Defect formation energy and density of states near the Fermi level of point defects in crystals that contain sulfur, as calculated

Let's start with the table. It holds the defect formation energy and density of states near the Fermi level of 6 point defects in crystals that contain sulfur, all computed with r2SCAN+D3(BJ) in GPAW.

```
crystal   crystal structure                                      defect  defect formation energy (eV)  DOS within 0.4 eV of the Fermi level (states/eV per atom)
Pt2Se3S                P3m1            H interstitial, cell of 25 atoms                          0.68                                                        0.2
NbWS4                 P-6m2                Nb vacancy, cell of 23 atoms                          5.99                                                        0.3
ReMo3S8                Pmm2  Mo vacancy (site 3 of 3), cell of 23 atoms                          6.85                                                        0.6
TiWMo2S8              P-6m2           Ar interstitial, cell of 37 atoms                          1.96                                                        0.2
PtSeS                 P-3m1          Se-on-S antisite, cell of 24 atoms                          0.07                                                        0.1
TaSnS4                P-3m1                Sn vacancy, cell of 23 atoms                          5.72                                                        0.6
```

As a rough pattern, crystals with a higher density of states near the Fermi level also tend to have a higher defect formation energy, though not every pair follows it. Not every pair fits. For the Sn vacancy in TaSnS4 the density of states near the Fermi level is 0.6 states/eV per atom and for the Nb vacancy in NbWS4 it is 0.3 states/eV per atom, so the Sn vacancy in TaSnS4 is ahead there. Its defect formation energy, however, is lower: 5.72 eV for the Sn vacancy in TaSnS4, 5.99 eV for the Nb vacancy in NbWS4. Of all the crystals here, the Mo vacancy in ReMo3S8 has the highest defect formation energy, at 6.85 eV, and the Se-on-S antisite in PtSeS has the lowest, at 0.07 eV.

We treat the defects as neutral, and the energies refer to exchanging atoms with the pure elements.